This section records the ionisation energy and band gap calculated for 6 films with (11-20) faces that contain tellurium. All values came from RPBE calculations carried out in SIESTA 5.4.2. Prior to these calculations, PBE had been used to relax the crystal structures.

| crystal | crystal structure | film | ionisation energy (eV) | band gap (eV) |
|---|---|---|---|---|
| La2ZnP2Te(11-20) | P-6m2 | 6.9 Å | 3.740 | 0.8 |
| CdPbTe2(11-20) | R-3m | 9.0 Å | 4.621 | 0.8 |
| MgZn4Te5(11-20) | R3m | 6.6 Å | 5.253 | 2.0 |
| Mg2Zn2HgTe5(11-20) | R3m | 9.1 Å | 5.356 | 1.9 |
| Mg2ZnHgTe4(11-20) | R3m | 4.6 Å | 5.505 | 2.5 |
| Mg2Cd2TeSe3(11-20) | P3m1 | 6.6 Å | 5.723 | 2.3 |

The ionisation energy ranged from 3.740 eV for La2ZnP2Te(11-20) to 5.723 eV for Mg2Cd2TeSe3(11-20). A higher ionisation energy was usually found in the crystals whose band gap was larger. Compared with Mg2Zn2HgTe5(11-20), MgZn4Te5(11-20) had a larger band gap, 2.0 eV against 1.9 eV, and yet a lower ionisation energy, 5.253 eV against 5.356 eV, contrary to the tendency.